**Longitudinal speed of sound, maximum zone-centre phonon frequency without LO shift and Poisson's ratio of crystals of space group Pmmm that contain platinum**

The table lists the longitudinal speed of sound, maximum zone-centre phonon frequency without LO shift and Poisson's ratio of 16 crystals of space group Pmmm that contain platinum, calculated with EAM in LAMMPS 22 Jul 2025.

```
crystal      longitudinal speed of sound (km/s)  max. phonon at Γ, no LO shift (cm⁻¹)  Poisson's ratio
Fe3Co3Pt2                                 4.251                                274.60           0.3909
Co3Ni7PdPt                                5.033                                304.13           0.3371
Fe3CoNi5Pt3                               4.386                                292.62           0.3604
CoNi4PdPt2                                4.548                                273.26           0.3678
CoNiCuPt                                  4.473                                282.03           0.3594
Fe2PdPt                                   4.475                                243.95           0.3602
CoNiPt2                                   4.294                                244.98           0.3752
CoNi2Pt                                   4.578                                293.74           0.3583
Fe2Ni2PdPt3                               4.302                                247.73           0.3784
PdPt3                                     4.369                                182.62           0.3941
Fe5Ni4Pt                                  4.579                                291.06           0.3517
Co2PdPt                                   4.809                                255.69           0.3646
Co2CuPt                                   4.338                                280.88           0.3631
Fe3Ni8Pt                                  5.001                                306.66           0.3287
Fe2CoNi4Pt                                4.797                                302.38           0.3451
FeNi2Pt                                   4.458                                295.04           0.3628
```

With 306.66 cm⁻¹, the maximum zone-centre phonon frequency without LO shift of Fe3Ni8Pt is the highest in the set. With 182.62 cm⁻¹, that of PdPt3 is the lowest. Crystals with a higher maximum zone-centre phonon frequency without LO shift tend to have a lower Poisson's ratio, although not without exception. An exception is Fe3Co3Pt2: its maximum zone-centre phonon frequency without LO shift is higher than that of Fe2PdPt (274.60 cm⁻¹ against 243.95 cm⁻¹), yet its Poisson's ratio is higher (0.3909 against 0.3602). Likewise, the maximum zone-centre phonon frequency without LO shift of FeNi2Pt (295.04 cm⁻¹) is higher than that of CoNiCuPt (282.03 cm⁻¹), while the Poisson's ratio of FeNi2Pt (0.3628) is higher than that of CoNiCuPt (0.3594). The mean maximum zone-centre phonon frequency without LO shift is 284.88 cm⁻¹ over the 11 entries that contain nickel and 247.55 cm⁻¹ over all other entries.